Crystals that contain manganese: degree of spin polarisation near the Fermi level and volume per atom

For 7 crystals that contain manganese, the degree of spin polarisation near the Fermi level and volume per atom were calculated with MS2 in VASP 6.6.1, and the results are collected in the table.

| crystal | degree of spin polarisation (%) | volume per atom (Å³) |
|---|---|---|
| MnGaSe2Cl (P2/m) | 8.5 | 23.2 |
| MnGaSe2Br (P2/m) | 11.2 | 24.8 |
| MnGaSe2I (P2/m) | 20.6 | 27.0 |
| MnPt3 (Cu3Au type) | 23.2 | 14.5 |
| MnZn (CsCl type) | 36.2 | 12.8 |
| MnHg (CsCl type) | 42.6 | 17.7 |
| MnAl (CsCl type) | 86.9 | 12.5 |

The degree of spin polarisation near the Fermi level ranges from 8.5 % for MnGaSe2Cl to 86.9 % for MnAl. As a rule, a larger volume per atom goes with a lower degree of spin polarisation near the Fermi level, though the pattern is not strict.

MnGaSe2I and MnGaSe2Cl go against this tendency. The volume per atom of MnGaSe2I is larger (27.0 Å³ against 23.2 Å³), while its degree of spin polarisation near the Fermi level is higher: 20.6 % against 8.5 %. A steady rise in degree of spin polarisation near the Fermi level is seen in MnGaSe2Cl 8.5 %, MnGaSe2Br 11.2 %, MnGaSe2I 20.6 %, where one element moves down its group and the rest stays unchanged.

Not all of these crystals have necessarily been made. Such calculations cannot tell which can be, and some exist only on paper.